## Values of minimum direct gaps in crystals that contain germanium

For 11 crystals that contain germanium, the minimum direct gaps given below were calculated with HSE06@PBE using GPAW. A relaxation with PBEsol preceded these calculations and supplied the crystal structures. The mean atomic mass is not a calculated result but follows directly from the chemical formula.

| crystal | mean atomic mass (u) | minimum direct gap (eV) |
|---|---|---|
| Hf3GeO8 (P3) | 61.34 | 6.202 |
| Mg2SiGeN4 (Pc) | 25.67 | 4.976 |
| HfGe3O8 (Cmmm) | 43.70 | 3.671 |
| SiGe2SnO8 (Pm) | 35.00 | 3.593 |
| K2Hg3Ge2S8 (C2) | 72.11 | 3.025 |
| GeSnO4 (P-42_1m) | 42.56 | 2.784 |
| GeSe2 (I-42d) | 76.86 | 2.500 |
| Zr2SiGe3N8 (Cm) | 38.61 | 2.144 |
| Si4Ge (C2/m) | 36.99 | 1.481 |
| Si11Ge (Cm) | 31.80 | 1.212 |
| K2Ge2Br3Cl3 (P-4m2) | 56.95 | 0.793 |

- The minimum direct gap ranges from 0.793 eV for K2Ge2Br3Cl3 to 6.202 eV for Hf3GeO8.
- No consistent trend connects the mean atomic mass with the minimum direct gap in this table.
- Of the entries, 4 contain oxygen. Their minimum direct gap averages 4.062 eV, against 2.304 eV for the others.

These calculations do not show whether every crystal listed can actually be made. Some are known only on paper.